Calculated density of states near the Fermi level, degree of spin polarisation near the Fermi level, maximum atomic spin moment and Fermi velocity for crystals of space group Pmmm

For 10 crystals of space group Pmmm, we calculated the density of states near the Fermi level, degree of spin polarisation near the Fermi level, maximum atomic spin moment and Fermi velocity with PBEsol, using VASP. The results are collected in the table that follows. The crystal structures used here had been relaxed beforehand with a different method, PBE.

| crystal | DOS within 0.2 eV of the Fermi level (states/eV per atom) | degree of spin polarisation (%) | max. spin moment of an atom (μB) | mean Fermi velocity (×10⁵ m/s) |
|---|---|---|---|---|
| CoAgPdPt | 1.403 | 73.04 | 2.1 | 2.506 |
| MnCoPdPt | 1.198 | 33.85 | 3.5 | 2.832 |
| CoNiPt2 | 1.200 | 55.37 | 2.0 | 3.077 |
| Ni2PdPt | 1.556 | 65.24 | 0.8 | 2.446 |
| MnNi3 | 1.244 | 28.32 | 3.3 | 2.017 |
| Ni2AuIr | 1.515 | 1.82 | 0.3 | 2.024 |
| TiAlCoPt | 0.745 | 26.89 | 0.9 | 3.114 |
| FeNiPdPt | 0.891 | 55.42 | 3.2 | 3.153 |
| TiCoCu2 | 0.639 | 21.24 | 0.6 | 3.095 |
| Mn2HgSn | 0.823 | 45.30 | 3.4 | 3.234 |

Crystals with a higher Fermi velocity tend to have a lower density of states near the Fermi level. One exception is Ni2PdPt. Its Fermi velocity of 2.446 ×10⁵ m/s is higher than the 2.017 ×10⁵ m/s of MnNi3, but its density of states near the Fermi level, at 1.556 states/eV per atom, is higher than that of MnNi3, at 1.244 states/eV per atom. FeNiPdPt and TiCoCu2 also go against the trend. Although FeNiPdPt has the higher Fermi velocity of the two (3.153 ×10⁵ m/s versus 3.095 ×10⁵ m/s), the density of states near the Fermi level of FeNiPdPt is higher: 0.891 states/eV per atom, compared with 0.639 states/eV per atom for TiCoCu2.